Volume per atom and formation energy for a set of crystals that contain antimony

The entries in the table are the volume per atom and formation energy of 11 crystals that contain antimony, computed with PBE+D3(BJ) in GPAW. Unlike the other columns, the mean atomic mass needs no calculation. It is fixed by the formula alone.

```
crystal             volume per atom (Å³)  mean atomic mass (u)  formation energy (eV/atom)
Al2BiSb (P4mm)                     26.57                    96                        0.08
Mn2Sb2Te5 (P-3m1)                  27.29                   110                       -0.11
NbSbP2Cl2 (P3m1)                   21.34                    58                       -0.33
VSbSe4 (P6_3/mmc)                  22.02                    81                       -0.28
GaAgSb2Se5 (P3m1)                  23.21                    91                       -0.28
In2Sb2Te3Se3 (Cm)                  28.15                   109                       -0.27
TaSbC2 (R3m)                       18.04                    82                        0.61
InSb3Te6 (Cm)                      30.87                   125                       -0.15
TaSbH2S6 (R3)                      17.52                    50                       -0.23
NbSbAs2Cl2 (P-6m2)                 20.69                    73                       -0.24
AlInSbAs (P3m1)                    28.62                    85                       -0.15
```

If the crystals are compared in pairs, the one with the larger volume per atom mostly has the higher mean atomic mass too. NbSbP2Cl2 and TaSbC2 show that the rule can fail. The volume per atom is larger for NbSbP2Cl2 (21.34 Å³) than for TaSbC2 (18.04 Å³), whereas the mean atomic mass is lower for NbSbP2Cl2 (58 u) than for TaSbC2 (82 u). The volume per atom ranges from 17.52 Å³ for TaSbH2S6 to 30.87 Å³ for InSb3Te6.